Calculated values of effective electron mass, bulk modulus and effective hole mass for 8 crystals that contain tellurium are collected in the table. The calculations used optPBE-vdW in VASP. The column of mean atomic mass follows from the formula alone.

```json
[
  {"crystal": "Zn2AlAuTe4", "structure": "I-42m", "electron mass (mₑ)": 0.05, "bulk modulus (GPa)": 44.4, "mean atomic mass (u)": 108.1, "hole mass (mₑ)": 0.14},
  {"crystal": "Zn2AlAgTe4", "structure": "I-42m", "electron mass (mₑ)": 0.08, "bulk modulus (GPa)": 41.8, "mean atomic mass (u)": 97.0, "hole mass (mₑ)": 0.20},
  {"crystal": "SiSbTe3", "structure": "R-3", "electron mass (mₑ)": 0.12, "bulk modulus (GPa)": 19.7, "mean atomic mass (u)": 106.5, "hole mass (mₑ)": 0.64},
  {"crystal": "NaZn2AlTe4", "structure": "I-42m", "electron mass (mₑ)": 0.12, "bulk modulus (GPa)": 34.2, "mean atomic mass (u)": 86.4, "hole mass (mₑ)": 0.29},
  {"crystal": "NaAlTe2", "structure": "I-42d", "electron mass (mₑ)": 0.21, "bulk modulus (GPa)": 22.8, "mean atomic mass (u)": 76.3, "hole mass (mₑ)": 0.48},
  {"crystal": "Al2Si2TeS", "structure": "P2/m", "electron mass (mₑ)": 0.38, "bulk modulus (GPa)": 31.4, "mean atomic mass (u)": 45.0, "hole mass (mₑ)": 0.43},
  {"crystal": "Sc2TeSe2", "structure": "R3m", "electron mass (mₑ)": 0.54, "bulk modulus (GPa)": 29.1, "mean atomic mass (u)": 75.1, "hole mass (mₑ)": 0.44},
  {"crystal": "SiTeS", "structure": "Ima2", "electron mass (mₑ)": 0.55, "bulk modulus (GPa)": 11.6, "mean atomic mass (u)": 62.6, "hole mass (mₑ)": 1.07}
]
```

Ranking the crystals by effective hole mass gives the opposite sequence to ranking them by bulk modulus, with no exception. The 3 crystals that contain zinc have a mean bulk modulus of 40.1 GPa, the others one of 22.9 GPa.

These calculations say nothing about whether each crystal can be made, and a few exist only on paper.